To get a feel for how such data can be read, we start from a table of 10 point defects in crystals that contain hafnium. Their maximum atomic spin moment, change in volume per atom and gap between filled and empty levels were calculated with PBEsol in the unnamed plane-wave code.

| crystal | crystal structure | defect | max. spin moment of an atom (μB) | change in volume (%) | gap between filled and empty levels (eV) |
|---|---|---|---|---|---|
| HfTiO4 | P2/c | 25% Bi | 0.1 | 5.8 | 0.035 |
| HfSiO4 | I4_1/amd | Ba-doped, cell of 48 atoms | 0.2 | 4.1 | 0.018 |
| Hf3SiO8 | Immm | Sb-doped, cell of 48 atoms | 0.1 | 2.9 | 0.000 |
| Zr2HfTiO8 | C222 | Y-doped, cell of 36 atoms | 0.3 | 1.6 | 0.131 |
| HfTi3O8 | Cm | 12.5% N | 0.5 | 1.5 | 0.234 |
| HfNF | half-Heusler | Y-doped, cell of 48 atoms | 0.1 | 1.2 | 0.000 |
| HfO2 | P4_2/nmc | 6.25% V | 0.8 | -0.1 | 0.127 |
| ZrHfTi2O8 | Cm | Al-doped, cell of 36 atoms | 0.2 | -0.8 | 0.000 |
| HfPbO3 | R3c | Al-doped, cell of 30 atoms | 0.2 | -4.1 | 0.114 |
| HfGeO4 | F-43m | In-doped, cell of 24 atoms | 0.2 | -7.4 | 0.000 |

The maximum atomic spin moment and the gap between filled and empty levels generally go up together here: where the maximum atomic spin moment is larger, the gap between filled and empty levels is usually larger too. Not every pair follows the trend, however. Al-doped ZrHfTi2O8 has a larger maximum atomic spin moment than HfTiO4 with 25% Bi, with 0.2 μB compared with 0.1 μB, but its gap between filled and empty levels of 0.000 eV is smaller than the 0.035 eV of HfTiO4 with 25% Bi.